The table lists the effective hole mass, mean nearest-neighbour distance and transverse speed of sound of 10 crystals of space group I-4 that contain oxygen, calculated with PBEsol in GPAW.

| crystal | hole mass (mₑ) | mean nearest-neighbour distance (Å) | transverse speed of sound (km/s) |
|---|---|---|---|
| AlPO4 | 4.889 | 1.58 | 3.12 |
| BaSrMo2O8 | 2.737 | 1.91 | 2.43 |
| Sr2WMoO8 | 2.455 | 1.91 | 2.44 |
| SrCaW2O8 | 2.251 | 1.90 | 2.28 |
| YV2InO8 | 2.249 | 1.82 | 3.02 |
| SrMo2PbO8 | 1.984 | 1.90 | 2.25 |
| YTaSiGeO8 | 1.528 | 1.80 | 3.35 |
| YTaSi2O8 | 1.487 | 1.75 | 4.06 |
| Hf2SiGeO8 | 1.403 | 1.80 | 3.53 |
| WMoPb2O8 | 1.335 | 1.91 | 1.83 |

- A larger mean nearest-neighbour distance mostly goes with a lower transverse speed of sound in this table.
- Sr2WMoO8 runs against this: its mean nearest-neighbour distance is larger than that of SrMo2PbO8 (1.91 Å against 1.90 Å), yet its transverse speed of sound is higher (2.44 km/s against 2.25 km/s).
- Of all entries, YTaSi2O8 shows the highest transverse speed of sound (4.06 km/s) and WMoPb2O8 the lowest transverse speed of sound (1.83 km/s).